## Young's modulus, mean nearest-neighbour distance and formation energy in a set of crystals that contain selenium

Below are 13 crystals that contain selenium. Their Young's modulus, mean nearest-neighbour distance and formation energy come from PBEsol calculations carried out in VASP 6.6.1.

| crystal | structure | Young's modulus (GPa) | mean nearest-neighbour distance (Å) | formation energy (eV/atom) |
|---|---|---|---|---|
| CaMgInAgSe4 | I-4 | 24.29 | 2.609 | −0.904 |
| NaAlSe2 | I-42d | 25.25 | 2.516 | −1.004 |
| Na2Li2SeS | R3m | 33.50 | 2.683 | −1.110 |
| ZnIn2Se4 | P-42m | 51.94 | 2.504 | −0.558 |
| ZnGaAgSe3 | Cm | 58.02 | 2.439 | −0.479 |
| Zn3CdSe4 | P3m1 | 61.81 | 2.465 | −0.617 |
| SrSe | rock salt | 72.18 | 3.102 | −2.071 |
| Pb4Se3S | Pmmm | 77.74 | 3.008 | −0.537 |
| Ba4SeO3 | Pm-3m | 81.55 | 2.932 | −2.201 |
| Mg2ZnCdSe4 | C2/m | 91.65 | 2.696 | −0.822 |
| Zn2SeS | R-3m | 111.54 | 2.554 | −0.465 |
| FeTeSe | Pmn2_1 | 214.46 | 2.410 | −0.344 |
| Sc4SeN3 | Pm-3m | 283.10 | 2.375 | −1.557 |

In this table, the mean nearest-neighbour distance and the Young's modulus show no clear relation. Although the mean nearest-neighbour distance of ZnGaAgSe3 (2.439 Å) is close to that of FeTeSe (2.410 Å), their Young's moduli differ clearly: 58.02 GPa against 214.46 GPa. Of all entries, Sc4SeN3 has the highest Young's modulus (283.10 GPa) and CaMgInAgSe4 has the lowest (24.29 GPa).